Below are 6 crystals of space group P1 that contain selenium with their lattice parameter b, band gap and lattice parameter a. The values come from calculations with rVV10, run in the unnamed code.

| crystal | b (Å) | band gap (eV) | a (Å) |
|---|---|---|---|
| SnTeSe | 7.0726 | 0.00 | 7.066 |
| TaMo4Se10 | 6.7295 | 0.00 | 5.883 |
| ZrSeS | 6.5139 | 0.50 | 6.512 |
| AlIn3Se4 | 6.3700 | 0.94 | 6.172 |
| Ge2SeS | 7.6767 | 1.09 | 4.465 |
| Al3InSe4 | 6.6323 | 1.33 | 5.725 |

- The band gap and the lattice parameter a tend to move in opposite directions. A larger band gap mostly goes with a smaller lattice parameter a.
- ZrSeS is an exception. Its band gap is larger than that of TaMo4Se10 (0.50 eV against 0.00 eV). But its lattice parameter a is larger: 6.512 Å against 5.883 Å.
- The largest value of the lattice parameter a is 7.066 Å, for SnTeSe. The smallest is 4.465 Å, for Ge2SeS.